**Table of Grüneisen parameter, bulk modulus and c-axis lattice thermal conductivity at 300 K for crystals of space group P-4m2**

This entry gives Grüneisen parameter, bulk modulus and c-axis lattice thermal conductivity at 300 K for 7 crystals of space group P-4m2. The values come from PBEsol calculations in VASP.

| crystal | Grüneisen parameter at 300 K | bulk modulus (GPa) | c-axis lattice thermal conductivity at 300 K (W/(m K)) |
|---|---|---|---|
| B2PN | 0.95 | 232.0 | 117 |
| Ga3InP4 | 0.69 | 79.6 | 33 |
| Be2TeS | 0.90 | 74.3 | 37 |
| CdZnS2 | 0.65 | 69.6 | 14 |
| AlGa2InAs4 | 0.67 | 66.3 | 11 |
| Zn2TeS | 0.88 | 61.6 | 11 |
| In2SbAs | 0.60 | 48.1 | 11 |

A higher bulk modulus mostly goes with a higher c-axis lattice thermal conductivity at 300 K in this table. Compare Ga3InP4 with Be2TeS. Ga3InP4 has the higher bulk modulus (79.6 GPa against 74.3 GPa), but its c-axis lattice thermal conductivity at 300 K is lower (33 W/(m K) against 37 W/(m K)). For bulk modulus, the top value is 232.0 GPa, for B2PN. The bottom value is 48.1 GPa, for In2SbAs.